**Calculated effective electron mass and band gap of crystals of space group Cm**

The following table gathers calculated values of the effective electron mass and band gap for 13 crystals of space group Cm. All of them come from LDA calculations carried out in SIESTA. These calculations start from structures previously relaxed with rev-vdW-DF2.

| crystal | electron mass (mₑ) | band gap (eV) |
|---|---|---|
| WMoTe2Se2 | 0.519 | 0.7 |
| Ge8Se7S | 0.232 | 0.7 |
| MgGeSn2O4 | 0.425 | 1.4 |
| Sb4Te3S3 | 0.260 | 0.5 |
| B5SbN6 | 1.054 | 2.8 |
| MgSnO2 | 0.456 | 1.3 |
| ZnSnO2 | 0.621 | 1.6 |
| CdGeSn2O4 | 0.570 | 0.8 |
| InB5N6 | 0.693 | 2.3 |
| MgGeO2 | 0.884 | 1.4 |
| ZnGeSn2O4 | 0.445 | 1.2 |
| SnPbO2 | 0.311 | 1.3 |
| MgSn3O4 | 0.379 | 1.2 |

The effective electron mass and the band gap broadly go together: where the effective electron mass is larger, the band gap is usually larger as well. Compare WMoTe2Se2 with SnPbO2. Although WMoTe2Se2 has the larger effective electron mass (0.519 mₑ versus 0.311 mₑ), its band gap of 0.7 eV is smaller than that of SnPbO2, which is 1.3 eV.

Another case is CdGeSn2O4 compared with MgGeSn2O4. Although CdGeSn2O4 has a larger effective electron mass (0.570 mₑ versus 0.425 mₑ), its band gap (0.8 eV) is smaller than that of MgGeSn2O4 (1.4 eV). In this set, no crystal exceeds B5SbN6 in effective electron mass (1.054 mₑ), and none falls below Ge8Se7S (0.232 mₑ).